# Results for crystals that contain sulfur: band gap and volume per atom

For 16 crystals that contain sulfur, the band gap and volume per atom were calculated with r2SCAN+rVV10 using VASP, and the results are given below.

```
crystal      structure  band gap (eV)  volume per atom (Å³)
CuH4C5SN3         P2_1           1.47                 11.10
BS               P-3m1           2.30                 13.86
PtMoS4            C2/m           0.00                 18.83
CrSiS3             R-3           1.21                 18.88
TaS2               R3m           0.00                 19.59
Zn4SeS3          P-43m           2.40                 20.07
HfS2          P4_2/nmc           0.99                 20.13
CdHgC2S6           R-3           0.47                 20.17
PtSeS           P6_3mc           0.60                 20.59
ZrS3            P2_1/m           1.43                 20.90
Ni2Sb2Se3S3         R3           0.00                 21.56
GaS           P6_3/mmc           1.86                 21.59
Li2MnSnS4           Pc           1.80                 21.77
W4Te3Se2S3          Pm           0.00                 23.07
GeSb2S4            R3m           0.24                 23.25
InS              P-6m2           1.22                 26.31
```

Across the table, knowing the band gap of a crystal says little about its volume per atom. In band gap, CrSiS3 and InS are close, at 1.21 eV and 1.22 eV, yet in volume per atom they are well apart, at 18.88 Å³ and 26.31 Å³. The volume per atom ranges from 11.10 Å³ for CuH4C5SN3 to 26.31 Å³ for InS. Some of these crystals exist only on paper, and calculations of this kind do not establish whether all of them can be made.